**Crystals that contain iron: density, elastic constant C44 and Debye temperature**

For 14 crystals that contain iron, the density, elastic constant C44 and Debye temperature below were calculated with PET-OMat-S in UPET 0.3.1.

```
crystal    structure  density (g/cm³)  C44 (GPa)  elastic Debye temperature (K)
SrYFe2O5      P4/mmm              5.3       45.1                            462
MnFe6Pt       P4/mmm             10.1      105.1                            379
Ga4FeIr3       Im-3m             13.7       84.3                            342
LuFe2B2C      I4/mmm              8.2       55.5                            478
Ce2AlFeO6     P4/mmm              6.7       86.6                            536
FeHgSb2        P-3m1              9.3       22.1                            189
FeNiPt2         P3m1             15.2       42.5                            296
FeCo2Ge      Heusler              8.7      101.3                            395
MnFeGe4         I422              7.6       48.6                            409
FeSi2         P4/mmm              5.0       93.0                            677
Li2FeCuO4      I-4m2              4.6       82.1                            670
FeMo2          P-3m1              9.5       51.6                            356
FeCo3          P-3m1              8.7       40.8                            374
NdFeAgSi3      P-6m2              6.5       43.6                            286
```

The highest density belongs to FeNiPt2, the lowest to Li2FeCuO4. As a rule, a higher Debye temperature goes with a lower density in this table. MnFe6Pt runs against this: its Debye temperature is higher than that of NdFeAgSi3 (379 K against 286 K), but its density is higher (10.1 g/cm³ against 6.5 g/cm³).

Whether every crystal listed can be made is not settled by these calculations. Some are known only on paper.